Calculated volume per atom, band gap, bulk modulus and minimum optical phonon frequency for crystals of space group Cmm2

Below are 12 crystals of space group Cmm2. We calculated their volume per atom, band gap, bulk modulus and minimum optical phonon frequency with r2SCAN, using the unnamed plane-wave code.

```
crystal       volume per atom (Å³)  band gap (eV)  bulk modulus (GPa)  min. optical phonon at Γ (cm⁻¹)
Zn2Cd3Hg3Se8                  27.4            0.5               54.11                             18.4
Mg3Zn2Hg3Se8                  26.5            1.0               53.15                             19.6
BaZrAg2Te4                    35.2            1.5               21.41                             27.4
SrZrAg2S4                     22.2            1.1               56.60                             39.5
MgCd3Se2S2                    26.4            1.7               55.27                             47.4
BeCd3Se2S2                    23.7            1.8               62.00                             49.9
TiTaW2                        16.6            0.0              218.83                             71.6
SiGePb2O8                     11.0            0.3              191.96                             85.1
TaNbW2                        16.8            0.0              245.98                             90.3
TaNbMo2                       16.7            0.0              226.37                             97.7
TaWMo2                        16.2            0.0              265.13                            102.2
SiGeSn2O8                     10.2            2.3              234.90                            147.3
```

BaZrAg2Te4 has the lowest bulk modulus of all entries. TaWMo2 has the highest bulk modulus. Compare the minimum optical phonon frequency and bulk modulus columns. Mostly, where the minimum optical phonon frequency is higher, the bulk modulus is higher too. The trend is not strict. For BaZrAg2Te4 the minimum optical phonon frequency is 27.4 cm⁻¹, for Zn2Cd3Hg3Se8 it is 18.4 cm⁻¹. So BaZrAg2Te4 has the higher minimum optical phonon frequency. But the bulk modulus of BaZrAg2Te4 (21.41 GPa) is lower than that of Zn2Cd3Hg3Se8 (54.11 GPa). 4 crystals in the table contain tantalum. Their mean bulk modulus is 239.08 GPa. For the others, the mean is 91.17 GPa.